Results for crystals of space group C2/m: net spin moments per atom

For 7 crystals of space group C2/m, I calculated the net spin moments per atom with MS2 in VASP 6.6.1, and the results are in the table below. Relaxation of the structures was done earlier, with PBE. Keep in mind that the mean atomic mass comes from the formula, not from the calculations.

| crystal | net moment per atom (μB) | mean atomic mass (u) |
|---|---|---|
| Ti2TaNbO8 | 0.14 | 41.5 |
| Na2IrO3 | 0.17 | 47.7 |
| ZrRuPb2O6 | 0.20 | 70.3 |
| Sr2ZrRuO6 | 0.20 | 46.4 |
| TaNbV2O8 | 0.33 | 42.0 |
| Na2RuO3 | 0.33 | 32.5 |
| Sc2FeCoRh2 | 0.63 | 68.4 |

I can't see any clear relation between the net spin moment per atom and the mean atomic mass in this table.